Table of lattice parameter a and band gap for crystals of space group Fm-3m

For 6 crystals of space group Fm-3m, I calculated the lattice parameter a and band gap with PBEsol+D3 as implemented in GPAW. The results are collected in the following table.

| crystal | a (Å) | band gap (eV) |
|---|---|---|
| Cs2CdPbI6 | 12.04 | 0.94 |
| Cs2CdPbBr6 | 11.26 | 1.60 |
| Cs2CdPbCl6 | 10.74 | 2.28 |
| Ca6GeSnO2 | 9.39 | 0.00 |
| Cs2CdPbF6 | 9.22 | 3.52 |
| Cs2CdPbH6 | 8.69 | 0.00 |

Within this set, the lattice parameter a and the band gap vary without any evident connection.